## Calculated minimum direct gaps of crystals of two elements

We calculated the minimum direct gaps of 11 crystals of two elements using G0W0@PBEsol as implemented in VASP 6.6.1. The table below collects the values. All crystal structures had been relaxed beforehand using r2SCAN+D3(BJ). No calculation was needed for the mean atomic mass, which followed from each formula.

```
crystal	minimum direct gap (eV)	mean atomic mass (u)
BrF3 (Cmc2_1)	5.74	34
RuO4 (C2/c)	4.84	33
SiSe2 (Ibam)	3.38	62
AuCl3 (P2_1/c)	2.93	76
HfS2 (CdI2 type)	2.76	81
SnSe2 (Ibam)	2.52	92
HfSe2 (CdI2 type)	2.24	112
GaSe (R3m)	1.91	74
GaSe (P-6m2)	1.87	74
BiBr (C2/m)	1.36	144
BiI (C2/m)	1.32	168
```

The largest minimum direct gap belonged to BrF3 (5.74 eV), the smallest to BiI (1.32 eV). Broadly, the crystals with the higher mean atomic masses were those with the smaller minimum direct gaps. Not every pair followed this tendency. SnSe2 had the higher mean atomic mass (92 u against 74 u for GaSe (P-6m2)), yet its minimum direct gap was larger: 2.52 eV against 1.87 eV. A similar departure appeared when HfS2 was set beside GaSe (R3m). Although the mean atomic mass of HfS2 was higher, at 81 u to 74 u, its minimum direct gap was larger, at 2.76 eV against 1.91 eV.